# Calculated values of bulk modulus and shear modulus across crystals that contain germanium

The table below lists the bulk modulus and shear modulus of 11 crystals that contain germanium, calculated with MACE-MPA-0 in MACE. The calculations do not produce the mean atomic mass, which is determined by the formula of each crystal. Whether each of these crystals can be made is not something this type of calculation can establish, and some exist only on paper.

| crystal | structure | bulk modulus (GPa) | shear modulus (GPa) | mean atomic mass (u) |
|---|---|---|---|---|
| Ge4TeS3 | R3m | 16.4 | 8.1 | 64.3 |
| Ba3GeO | Pm-3m | 41.1 | 22.0 | 100.1 |
| Ge7Se5S2 | R-3m | 63.8 | 32.8 | 69.1 |
| Zn3Si2GeP6 | C2 | 81.7 | 37.8 | 42.6 |
| CaMg5GeSnO2 | Amm2 | 66.8 | 41.4 | 38.5 |
| Pd5PtGe3 | Amm2 | 160.2 | 43.1 | 105.0 |
| Fe12Pt2SiGe | I4/mmm | 162.0 | 53.8 | 72.6 |
| PdPtSiGe | P2_1/m | 141.0 | 54.3 | 100.6 |
| SrSiGePbO6 | Pmmm | 161.3 | 101.8 | 49.2 |
| ZrSiGeSnO8 | P-1 | 188.8 | 104.5 | 36.6 |
| BaSr2Ge3O9 | P4/mmm | 160.3 | 112.4 | 45.0 |

The highest bulk modulus in the table belongs to ZrSiGeSnO8, at 188.8 GPa, and the lowest to Ge4TeS3, at 16.4 GPa. Crystals with a higher bulk modulus generally have a higher shear modulus as well, although the trend is not without exceptions. The tendency does not hold for Fe12Pt2SiGe and BaSr2Ge3O9. The bulk modulus is 162.0 GPa for Fe12Pt2SiGe and 160.3 GPa for BaSr2Ge3O9, while the shear modulus is 53.8 GPa and 112.4 GPa respectively, so the shear modulus of Fe12Pt2SiGe is lower. A near-identical bulk modulus, 162.0 GPa for Fe12Pt2SiGe and 160.3 GPa for BaSr2Ge3O9, does not bring a similar shear modulus. The values are 53.8 GPa and 112.4 GPa.